## Table of maximum shift of a host atom and outward shift of the neighbours for point defects in crystals that contain germanium

The table lists the calculated maximum shift of a host atom and outward shift of the neighbours of 16 point defects in crystals that contain germanium. All values were obtained with GFN1-xTB in tblite 0.8.0.

```
crystal   crystal structure                                                                      defect  max. shift of a host atom (Å)  mean outward shift of neighbours (Å)
Si6Ge5Sn               P3m1                                  Ge vacancy (site 4 of 5), cell of 35 atoms                          2.334                                -0.608
SiGe2                  P3m1                        Ge vacancy (next to 1 Ge and 3 Si), cell of 23 atoms                          2.286                                -0.636
SiGe6                  R-3m                                                Si vacancy, cell of 55 atoms                          2.219                                -0.598
Si4Ge5Sn               Imm2                                  Si vacancy (site 1 of 2), cell of 29 atoms                          2.068                                -0.565
Ge                 P4_32_12                                  Ge vacancy (site 1 of 2), cell of 23 atoms                          0.887                                 0.190
Ge2Sn                 P-3m1                                         Ge-on-Sn antisite, cell of 24 atoms                          0.635                                -0.325
Si3Ge4Sn               P3m1                        Ge vacancy (next to 1 Ge and 3 Sn), cell of 31 atoms                          0.588                                -0.430
Si7GeSn2                R3m                 Ge-on-Sn antisite (next to 1 Ge and 3 Si), cell of 30 atoms                          0.472                                -0.121
Ge3Sn                   R3m                                                Sn vacancy, cell of 27 atoms                          0.399                                -0.326
Si2GeC                 P3m1  Si-on-C antisite, +2% biaxial strain in the (0001) plane, cell of 36 atoms                          0.368                                 0.280
Ge5Sn                    Cm                         Sn-on-Ge antisite (site 10 of 10), cell of 36 atoms                          0.195                                 0.149
Co4Si3Ge                 R3           Si-on-Co antisite (next to 6 Co, 1 Ge and 6 Si), cell of 32 atoms                          0.158                                 0.029
GeSn            zinc blende                                         Sn-on-Ge antisite, cell of 32 atoms                          0.153                                 0.153
Si2Ge3Sn              I-4m2                                         Ge-on-Si antisite, cell of 30 atoms                          0.043                                 0.032
SiGe7                    Cm                                         Ge-on-Si antisite, cell of 32 atoms                          0.031                                 0.025
SiGe4Sn                Imm2                                         Ge-on-Si antisite, cell of 30 atoms                          0.028                                 0.023
```

As a tendency, the crystals with the larger maximum shifts of a host atom have the smaller outward shifts of the neighbours. The Ge vacancy in Ge and the Ge-on-Si antisite in SiGe4Sn depart from this tendency. The maximum shift of a host atom of the Ge vacancy in Ge is larger (0.887 Å against 0.028 Å), but its outward shift of the neighbours is larger (0.190 Å against 0.023 Å). Of all entries, the Ge vacancy in Si6Ge5Sn has the largest maximum shift of a host atom (2.334 Å) and the Ge-on-Si antisite in SiGe4Sn the smallest maximum shift of a host atom (0.028 Å).